Comparison of density of states near the Fermi level, maximum shift of a host atom and outward shift of the neighbours across sulfur vacancies

The table below lists the density of states near the Fermi level, maximum shift of a host atom and outward shift of the neighbours of 13 sulfur vacancies, all calculated with r2SCAN+D3(BJ) in VASP.

```
crystal     crystal structure                                               defect  DOS within 0.4 eV of the Fermi level (states/eV per atom)  max. shift of a host atom (Å)  mean outward shift of neighbours (Å)
ZrHfTe2S2                  Pm  S vacancy (next to 2 Hf and 1 Zr), cell of 23 atoms                                                      0.419                          0.403                                  0.40
TiS2                CdI2 type                          S vacancy, cell of 26 atoms                                                      0.348                          0.314                                  0.31
TiMoTe2S2               P-6m2                          S vacancy, cell of 23 atoms                                                      0.433                          1.399                                  0.30
TiMoSe2S2                P3m1           S vacancy (next to 3 Ti), cell of 23 atoms                                                      0.219                          0.677                                  0.26
Sn2TeSe2S                  Pm                          S vacancy, cell of 23 atoms                                                      0.282                          0.281                                  0.25
TaWS4                   P-6m2           S vacancy (next to 3 Ta), cell of 23 atoms                                                      0.201                          0.357                                  0.16
W3MoTe4S4                  Pm            S vacancy (site 4 of 4), cell of 23 atoms                                                      0.302                          0.188                                  0.13
ReMo3S8                  Pmm2            S vacancy (site 4 of 4), cell of 23 atoms                                                      0.189                          0.165                                  0.05
NbMo3S8                  Pmm2            S vacancy (site 4 of 4), cell of 23 atoms                                                      0.307                          0.051                                 -0.02
NbW3SeS7                 P3m1            S vacancy (site 3 of 7), cell of 35 atoms                                                      0.210                          0.057                                 -0.03
NbW2MoS8                 Pmm2            S vacancy (site 3 of 4), cell of 23 atoms                                                      0.168                          0.080                                 -0.06
NbMo3Se4S4                 Pm            S vacancy (site 1 of 4), cell of 23 atoms                                                      0.158                          0.114                                 -0.09
GaIn2S4                  P3m1           S vacancy (next to 3 In), cell of 27 atoms                                                      0.258                          0.511                                 -0.51
```

The S vacancy in TiMoTe2S2 has the highest density of states near the Fermi level in the table, at 0.433 states/eV per atom, while the S vacancy in NbMo3Se4S4 has the lowest density of states near the Fermi level, at 0.158 states/eV per atom. A larger outward shift of the neighbours tends to go with a higher density of states near the Fermi level, although not in every case. Comparing the S vacancy in TiMoSe2S2 and the S vacancy in NbMo3S8 shows an exception. The outward shift of the neighbours is larger for the S vacancy in TiMoSe2S2 (0.26 Å) than for the S vacancy in NbMo3S8 (-0.02 Å). The density of states near the Fermi level, however, is lower for the S vacancy in TiMoSe2S2 (0.219 states/eV per atom) than for the S vacancy in NbMo3S8 (0.307 states/eV per atom). Of the crystals in the table, 4 contain tellurium. Their mean density of states near the Fermi level is 0.359 states/eV per atom, while that of the others is 0.229 states/eV per atom.